Calculated band gaps for crystals of space group Pnc2 that contain oxygen

The table lists the band gaps of 7 crystals of space group Pnc2 that contain oxygen, calculated with PBE in SIESTA. Before these calculations, the structures had been relaxed with another method, PBEsol. One column is not a calculated result: the mean atomic mass, which is fixed by the formula.

```
crystal,mean atomic mass (u),band gap (eV)
TiTaO4,49,0.000
TaAlO4,45,3.593
TiGeO4,31,2.448
HfSnO4,60,2.980
TaVO4,49,0.000
ScTaO4,48,3.578
TiNbO4,34,0.000
```

For these crystals, the band gap does not follow the mean atomic mass in any clear way. A mean band gap of 0.816 eV is found for the 3 crystals that contain titanium, and one of 2.538 eV for the others.